## The maximum zone-centre phonon frequency without LO shift and minimum optical phonon frequency of crystals of space group F-43m as calculated

The maximum zone-centre phonon frequency without LO shift and minimum optical phonon frequency shown in the table for 9 crystals of space group F-43m are not measured but computed, using EAM as implemented in LAMMPS 22 Jul 2025.

| crystal | max. phonon at Γ, no LO shift (cm⁻¹) | min. optical phonon at Γ (cm⁻¹) |
|---|---|---|
| FePd2Pt | 200 | 125.17 |
| CoNi2Pd | 245 | 186.99 |
| TaAlCuPt | 220 | 111.07 |
| NiCu2Pt | 240 | 161.54 |
| NiAgAu2 | 164 | 103.70 |
| AgAu2Pd | 152 | 97.99 |
| TiCu2Au | 232 | 126.60 |
| AlNiCuAg | 243 | 140.61 |
| FeCoNi2 | 276 | 214.44 |

If we order the crystals by minimum optical phonon frequency, we see that those with a higher minimum optical phonon frequency mostly also have a higher maximum zone-centre phonon frequency without LO shift, though not in every case. Compare FePd2Pt with TaAlCuPt: FePd2Pt has the higher minimum optical phonon frequency, 125.17 cm⁻¹ against 111.07 cm⁻¹, while its maximum zone-centre phonon frequency without LO shift of 200 cm⁻¹ is lower than the 220 cm⁻¹ of TaAlCuPt. FeCoNi2 stands out with a maximum zone-centre phonon frequency without LO shift of 276 cm⁻¹, the highest in the table, while the maximum zone-centre phonon frequency without LO shift of AgAu2Pd, at 152 cm⁻¹, is the lowest.